Calculated mean nearest-neighbour distance and surface energy for films with (0001) faces

Table lists 7 films with (0001) faces with mean nearest-neighbour distance and surface energy, calculated with PBEsol in VASP.

```
crystal      crystal structure    film  mean nearest-neighbour distance (Å)  surface energy (J/m²)
CoNi2(0001)          CdI2 type  18.0 Å                                 2.43                   2.20
Ni(0001)                   hcp   8.0 Å                                 2.43                   2.21
Cu(0001)                   hcp  22.7 Å                                 2.52                   1.63
Ru(0001)                   hcp  10.6 Å                                 2.58                   3.08
WPb2(0001)              P6_222   7.6 Å                                 2.88                   0.77
Mg(0001)                  R-3m  13.0 Å                                 3.17                   0.62
In(0001)              P6_3/mmc   8.1 Å                                 3.27                   0.39
```

In most rows a higher surface energy goes with a smaller mean nearest-neighbour distance. Ru(0001) and CoNi2(0001) go against the trend. Surface energy: 3.08 J/m² and 2.20 J/m². Mean nearest-neighbour distance: 2.58 Å and 2.43 Å, so the mean nearest-neighbour distance of Ru(0001) is larger.